The table lists the longitudinal speed of sound, bulk modulus and density of 7 crystals that contain niobium, all calculated with PET-OMAD-S in UPET 0.3.1.

```
crystal     structure  longitudinal speed of sound (km/s)  bulk modulus (GPa)  density (g/cm³)
TaNbRu2Sb2      P-4m2                                4.98                 178           10.409
NbAlWC         P6_3mc                                5.79                 177            9.568
NbWC           Pmn2_1                                5.93                 263           12.354
Nb2SiAs      P6_3/mmc                                5.93                 149            6.977
Nb3Al8           C2/m                                7.03                 121            4.697
ZrNb7N8          Cmmm                                7.63                 296            8.325
Ti3NbSi8         Pmm2                                7.66                 138            4.534
```

Sorting the table by longitudinal speed of sound shows the density decreasing for the most part. An exception is NbWC: its longitudinal speed of sound is higher than that of NbAlWC (5.93 km/s against 5.79 km/s), yet its density is higher (12.354 g/cm³ against 9.568 g/cm³). Similar values of longitudinal speed of sound need not imply similar values of density: ZrNb7N8 and Ti3NbSi8 have 7.63 km/s and 7.66 km/s, but 8.325 g/cm³ and 4.534 g/cm³. The highest longitudinal speed of sound belongs to Ti3NbSi8 (7.66 km/s) and the lowest to TaNbRu2Sb2 (4.98 km/s).